Listed here are 7 crystals that contain molybdenum with their mean nearest-neighbour distance and density. These are calculated values, obtained with PBE in Quantum ESPRESSO 7.5, not measurements.

```
crystal           mean nearest-neighbour distance (Å)  density (g/cm³)
NbAl4Mo (F222)                                  2.695            5.093
Mo4BP2C (P-3m1)                                 2.263            7.609
Mo3Sb7 (Im-3m)                                  2.827            8.387
FeCoMo4B4 (P4/m)                                2.121            8.639
ZnMo3N (Pm-3m)                                  2.220            8.846
TaMoC2 (C2/m)                                   2.157           11.513
Ta2W2Mo (I4mm)                                  2.768           16.370
```

In this table the density and the mean nearest-neighbour distance show no clear relation to each other.